Table of work function, density of states near the Fermi level and net spin moment per atom for films with (111) faces that contain cobalt

For 6 films with (111) faces that contain cobalt, the work function, density of states near the Fermi level and net spin moment per atom were calculated with PBEsol using SIESTA 5.4.2. The results are given in the table.

| crystal | crystal structure | film | work function (eV) | DOS within 0.2 eV of the Fermi level (states/eV per atom) | net moment per atom (μB) |
|---|---|---|---|---|---|
| Ti2Co3Pt3(111) | – | 8 Å, Pt at the surface | 5.279 | 0.88 | 0.4 |
| Co2Pd3(111) | – | 11 Å, Co at the surface | 4.444 | 1.21 | 1.0 |
| Ti2Co3Rh3(111) | – | 8 Å, Rh at the surface | 4.904 | 1.22 | 0.2 |
| Co(111) | fcc | 6.0 Å | 5.031 | 1.27 | 1.7 |
| CoNi6Cu(111) | – | 8 Å, Co at the surface | 4.931 | 1.37 | 0.7 |
| CoCu2(111) | fluorite | 15.6 Å | 4.718 | 1.67 | 0.5 |

The density of states near the Fermi level and the net spin moment per atom show no systematic relation here. Co2Pd3(111) and Ti2Co3Rh3(111) have nearly the same density of states near the Fermi level (1.21 states/eV per atom and 1.22 states/eV per atom) but clearly different values of net spin moment per atom (1.0 μB and 0.2 μB).